# Density and band gap for a set of crystals of space group P-3m1 that contain oxygen

The table below lists the density and band gap of 11 crystals of space group P-3m1 that contain oxygen. I calculate all values with LDA in VASP.

<table>
<tr><th>crystal</th><th>density (g/cm³)</th><th>band gap (eV)</th></tr>
<tr><td>ZnAu2SnO4</td><td>9.91</td><td>0.00</td></tr>
<tr><td>Ba2LaFe3O9</td><td>7.14</td><td>0.00</td></tr>
<tr><td>Ba2SrSn3O9</td><td>7.09</td><td>1.29</td></tr>
<tr><td>Al2Ge2O5</td><td>4.81</td><td>0.00</td></tr>
<tr><td>Ce2HfO6</td><td>8.53</td><td>1.72</td></tr>
<tr><td>Ba2LaAl3O9</td><td>6.30</td><td>0.00</td></tr>
<tr><td>CdCu2SnO4</td><td>6.26</td><td>0.00</td></tr>
<tr><td>RbFeMo2O8</td><td>4.13</td><td>0.00</td></tr>
<tr><td>LaYAl2O6</td><td>5.13</td><td>3.58</td></tr>
<tr><td>BaSr2Sn3O9</td><td>6.78</td><td>1.46</td></tr>
<tr><td>Y2Ge2O5</td><td>5.28</td><td>0.39</td></tr>
</table>

I see no clear relation between the band gap and the density in this table. ZnAu2SnO4 has the highest density in the table, 9.91 g/cm³, and RbFeMo2O8 the lowest, 4.13 g/cm³.